## Ionisation energy, band gap and electron affinity for a set of films that contain sulfur: calculated values

The table below lists the ionisation energy, band gap and electron affinity of 8 films that contain sulfur, calculated with LDA in GPAW. The atomic positions and cell parameters were fixed at the result of a preceding relaxation with r2SCAN.

| crystal | crystal structure | film | ionisation energy (eV) | band gap (eV) | electron affinity (eV) |
|---|---|---|---|---|---|
| HfSnS4(110) | Imma | 7.7 Å | 6.4 | 0.8 | 5.6 |
| GeSnSeS(11-20) | R3m | 8.0 Å | 5.0 | 0.9 | 4.1 |
| PbS(110) | rock salt | 12.5 Å | 4.8 | 1.0 | 3.8 |
| TlS(101) | I4/mcm | 10.2 Å | 5.1 | 1.2 | 4.0 |
| Ca3SeS2(11-20) | P-6m2 | 6.0 Å | 4.6 | 1.7 | 2.9 |
| Mg2SeS(100) | Pmmn | 3.8 Å | 5.7 | 1.8 | 3.9 |
| SrSO3(010) | P2_1/m | 5.3 Å | 6.0 | 4.1 | 2.0 |
| Li2SO4(001) | P2_1/c | 7.9 Å | 7.2 | 5.8 | 1.4 |

Crystals with a larger electron affinity tend to have a smaller band gap, although the relation is not strict. The tendency does not hold for TlS(101) and PbS(110): with 4.0 eV the electron affinity of TlS(101) is larger than the 3.8 eV of PbS(110), while the band gap of TlS(101), 1.2 eV, is larger than that of PbS(110), 1.0 eV. Of the crystals in the table, HfSnS4(110) has the largest electron affinity at 5.6 eV, and Li2SO4(001) the smallest at 1.4 eV.